## Young's modulus, maximum zone-centre phonon frequency without LO shift and Debye temperature for a set of crystals that contain carbon

For 17 crystals that contain carbon, the Young's modulus, maximum zone-centre phonon frequency without LO shift and Debye temperature were calculated in SevenNet at the SevenNet-0 level and are listed below. Unlike the other columns, the mean atomic mass is taken from the formula rather than calculated. These results say nothing about whether each crystal can be made. Several of the candidates exist only on paper.

```
crystal,Young's modulus (GPa),"max. phonon at Γ, no LO shift (cm⁻¹)",elastic Debye temperature (K),mean atomic mass (u)
RbCaCO3F (P-6m2),60,1409.6,362.16,29.2
TaSi5Ge3C3 (Cm),95,759.7,350.53,47.9
Fe3Co3Pb2C2 (Pmmm),128,469.3,305.96,78.3
CdSiCS (P3m1),133,673.2,429.55,46.1
Zr2TeC (P6_3/mmc),169,371.4,379.33,80.5
Hf2PC (P-3m1),192,501.3,348.84,100.0
HfTa2CN2 (P3m1),226,513.6,359.76,96.7
TaNb2C3 (Cm),241,634.8,447.56,67.1
Ta3Al3C5 (P6_3/mmc),254,767.4,486.70,62.2
Hf2NbCN2 (P-3m1),261,552.3,425.37,81.7
Si7SnC8 (P3m1),276,859.9,791.99,25.7
Hf4CN3 (C2/m),286,583.8,415.93,96.0
Si7GeC8 (R3m),295,839.1,863.01,22.8
Zr4TiC2N3 (I4/mmm),312,590.8,623.53,47.9
Zr4Hf2C3N3 (C2/m),322,581.9,539.58,66.7
TaW2C3 (P-6m2),324,646.1,430.83,97.4
Hf2TiC3 (P-3m1),361,645.3,541.62,73.5
```

At the top of the Young's modulus range sits Hf2TiC3 with 361 GPa. At the bottom is RbCaCO3F with 60 GPa. As a general tendency, a higher Debye temperature goes with a higher Young's modulus in this table. Against the tendency, Si7SnC8 shows a higher Debye temperature than TaW2C3 (791.99 K vs. 430.83 K), while its Young's modulus is lower (276 GPa vs. 324 GPa).